For 8 films with (11-20) faces, we report the ionisation energy and band gap as obtained from calculations with PBE+D3(BJ), run in GPAW. The geometries come from an earlier relaxation with LDA and were kept as they were for the present calculations.

\begin{tabular}{lrrrr}
\hline
crystal & crystal structure & film & ionisation energy (eV) & band gap (eV) \\
\hline
ZnCdSe2(11-20) & R3m & 8.1 Å & 5.7 & 1.69 \\
GaAlP2(11-20) & P3m1 & 9.6 Å & 5.5 & 1.74 \\
AlInAsP(11-20) & R3m & 8.1 Å & 5.3 & 1.30 \\
GaInAsP(11-20) & R3m & 8.1 Å & 5.1 & 1.21 \\
SiGeSn2(11-20) & R3m & 6.3 Å, H-capped & 4.6 & 1.23 \\
GaInBiAs(11-20) & P3m1 & 8.7 Å & 4.6 & 0.78 \\
SrAgAs(11-20) & P6\_3/mmc & 8.9 Å & 3.6 & 0.28 \\
RbLiO(11-20) & P6\_3/mmc & 6.8 Å & 2.0 & 0.92 \\
\hline
\end{tabular}

The band gaps and ionisation energies in the table broadly rise together, so that a crystal with a larger band gap usually also has a higher ionisation energy. Set against ZnCdSe2(11-20), GaAlP2(11-20) breaks the pattern: with 1.74 eV its band gap is larger than the 1.69 eV of ZnCdSe2(11-20), but with 5.5 eV its ionisation energy is lower than the 5.7 eV of ZnCdSe2(11-20). Among the crystals listed, the largest band gap belongs to GaAlP2(11-20) (1.74 eV) and the smallest band gap to SrAgAs(11-20) (0.28 eV).